This table collects our r2SCAN+D3(BJ) results for the change in volume per atom and distance to the site's neighbours of 8 point defects in crystals that contain titanium. We run all calculations in VASP 6.6.1.

```
crystal     crystal structure                      defect  change in volume (%)  mean distance to neighbours (Å)
TiSn2Se2S4               P3m1                      25% Al                  -3.3                           2.5146
TiSe2               CdI2 type                    5.56% As                  -1.2                           2.5227
Zr2TiVS8                P-3m1  As-doped, cell of 36 atoms                  -0.6                           2.5627
TiMoSe4                 P-6m2                    11.1% Nb                   0.0                           2.5638
TiSnS4                  P-3m1                      25% As                  -0.7                           2.6074
TiPtTe2Se2              P-3m1  Rh-doped, cell of 24 atoms                  -0.6                           2.6213
TiSn2Se6                P-3m1  As-doped, cell of 36 atoms                  -0.2                           2.7077
TiSe5                    Cmcm                      10% Bi                   2.4                           2.9097
```

Crystals with a larger distance to the site's neighbours mostly have a larger change in volume per atom as well. The tendency does not hold for Rh-doped TiPtTe2Se2 and TiMoSe4 with 11.1% Nb. Although Rh-doped TiPtTe2Se2 has the larger distance to the site's neighbours of the two, 2.6213 Å against 2.5638 Å, its change in volume per atom of -0.6 % is smaller than the 0.0 % of TiMoSe4 with 11.1% Nb. TiSn2Se2S4 with 25% Al gives the smallest distance to the site's neighbours we find in this table, 2.5146 Å, while TiSe5 with 10% Bi gives the largest distance to the site's neighbours, 2.9097 Å.